Lattice parameter a and elastic constant C12 computed for crystals with the rock-salt structure that contain antimony

Listed below are lattice parameter a and elastic constant C12 for 6 crystals with the rock-salt structure that contain antimony. None of the values is measured, since all come from PBEsol calculations in the unnamed plane-wave code.

| crystal | a (Å) | C12 (GPa) |
|---|---|---|
| GaSb | 5.70 | 28.1 |
| ScSb | 5.80 | 23.4 |
| SnSb | 6.09 | 18.0 |
| YSb | 6.12 | 17.2 |
| LaSb | 6.45 | 14.1 |
| GdSb | 6.17 | 13.6 |

The lattice parameter a ranges from 5.70 Å for GaSb to 6.45 Å for LaSb. In most cases, a higher elastic constant C12 goes with a smaller lattice parameter a. One exception concerns LaSb and GdSb. Of the two, LaSb has the higher elastic constant C12, at 14.1 GPa compared with 13.6 GPa. Its lattice parameter a of 6.45 Å is nevertheless larger than the 6.17 Å found for GdSb. A single element is replaced by the next one down its group in the series ScSb 5.80 Å, YSb 6.12 Å, LaSb 6.45 Å. Each replacement raises the lattice parameter a.